# Maximum gap near the Fermi level, change in volume per atom, distance to the site's neighbours and maximum atomic spin moment across point defects in crystals that contain nitrogen

Take 11 point defects in crystals that contain nitrogen. Their maximum gap near the Fermi level, change in volume per atom, distance to the site's neighbours and maximum atomic spin moment, as listed below, were obtained from PBEsol calculations in VASP 6.6.1.

\begin{tabular}{lrrrrrr}
\hline
crystal & crystal structure & defect & max. gap near the Fermi level (eV) & change in volume (\%) & mean distance to neighbours (Å) & max. spin moment of an atom (μB) \\
\hline
LiNO3 & R-3c & Mn-doped, cell of 40 atoms & 1.10 & 0.95 & 2.129 & 4.24 \\
Li4NCl & C2/m & Mn-doped, −1.5\% biaxial strain in the (10-10) plane, cell of 24 atoms & 0.50 & 0.34 & 2.149 & 3.25 \\
Zr2N2O & Immm & 25\% V, +3\% biaxial strain in the (100) plane & 0.65 & -4.93 & 1.992 & 0.90 \\
Li4NF & I4\_1/a & C-doped, cell of 48 atoms & 1.29 & 1.70 & 2.138 & 0.32 \\
Al3InN4 & Pm & 6.25\% C & 1.29 & 0.74 & 2.022 & 0.27 \\
Sr2CN2Cl2 & C2/m & 12.5\% S & 2.15 & 3.63 & 1.721 & 0.19 \\
GaAlN2 & P3m1 & Pb-doped, cell of 36 atoms & 1.50 & 3.37 & 2.236 & 0.16 \\
AlGaInN3 & Imm2 & Cd-doped, cell of 30 atoms & 1.00 & 0.18 & 2.197 & 0.14 \\
GaN & wurtzite & Ca-doped, cell of 36 atoms & 1.80 & 2.66 & 2.231 & 0.13 \\
SiGeN2O & Cc & 16.7\% Ga & 3.51 & 2.70 & 1.869 & 0.12 \\
Si3N4 & I-43d & 8.33\% In & 3.62 & 4.61 & 2.065 & 0.08 \\
\hline
\end{tabular}

Si3N4 with 8.33% In has the largest change in volume per atom here, 4.61 %. Zr2N2O with 25% V has the smallest, -4.93 %. The change in volume per atom and the maximum gap near the Fermi level tend to move together. A larger change in volume per atom usually comes with a larger maximum gap near the Fermi level. There can be exceptions.

Mn-doped LiNO3 and Al3InN4 with 6.25% C break the pattern. The change in volume per atom of Mn-doped LiNO3 is larger: 0.95 % against 0.74 %. But its maximum gap near the Fermi level is smaller: 1.10 eV against 1.29 eV. Take Ca-doped GaN and SiGeN2O with 16.7% Ga. The change in volume per atom barely differs, 2.66 % versus 2.70 %. The maximum gap near the Fermi level does differ, 1.80 eV versus 3.51 eV. Now split the table. 3 crystals contain oxygen. Their mean change in volume per atom is -0.43 %. The others average 2.15 %.